# Computed density, formation energy and volume per atom for crystals that contain strontium

For 9 crystals that contain strontium, the density, formation energy and volume per atom have been calculated with HSE06, using VASP 6.6.1. The results are collected in the table below.

```
crystal,density (g/cm³),formation energy (eV/atom),volume per atom (Å³)
SrHfN2 (R-3m),8.643,-1.50,14.13
BaSrScNbO6 (R3),5.640,-3.29,13.51
SrNbNO2 (P4mm),5.372,-2.42,14.00
SrCa2Te3 (C2/c),4.457,-1.87,34.19
Sr2ZrHfO6 (I4/m),6.551,-3.50,13.71
Sr2TiSnO6 (Fm-3m),5.772,-2.80,12.60
Ba3SrNi4O8 (Imm2),5.837,-2.07,15.33
Sr2HfTiO6 (I4/m),6.512,-3.43,12.69
SrCaSn2O6 (P4/mmm),5.814,-2.23,13.17
```

A larger volume per atom is, for the most part, accompanied by a higher formation energy. Sr2ZrHfO6 and Sr2TiSnO6 form an exception: the larger volume per atom belongs to Sr2ZrHfO6 (13.71 Å³, compared with 12.60 Å³), whereas its formation energy (-3.50 eV/atom) is lower than that of Sr2TiSnO6 (-2.80 eV/atom). The formation energy ranges from -3.50 eV/atom for Sr2ZrHfO6 to -1.50 eV/atom for SrHfN2. An almost identical volume per atom, 14.13 Å³ for SrHfN2 and 14.00 Å³ for SrNbNO2, does not lead to a similar formation energy. The values are -1.50 eV/atom and -2.42 eV/atom.